**Table of lattice parameter c and mean nearest-neighbour distance for crystals of space group I-42d that contain tellurium**

13 crystals of space group I-42d that contain tellurium. Columns: lattice parameter c and mean nearest-neighbour distance. Values calculated with r2SCAN, run in GPAW.

```
crystal,c (Å),mean nearest-neighbour distance (Å)
ZnCdTe2,12.534,2.69
LiAlTe2,11.814,2.67
TlCuTe2,12.633,2.66
Mg2TeS,12.009,2.55
Cu2TeS,10.988,2.32
AlAuTe2,12.239,2.67
LiGaTe2,11.801,2.66
AgInTe2,12.806,2.80
NaGaTe2,10.518,2.74
InCuTe2,12.465,2.64
KGaTe2,9.369,2.84
Hg2TeS,12.501,2.66
LiInTe2,12.638,2.78
```

No clear relation between mean nearest-neighbour distance and lattice parameter c in this table. 3 crystals contain gallium. Their mean lattice parameter c is 10.563 Å, against 12.263 Å for the rest.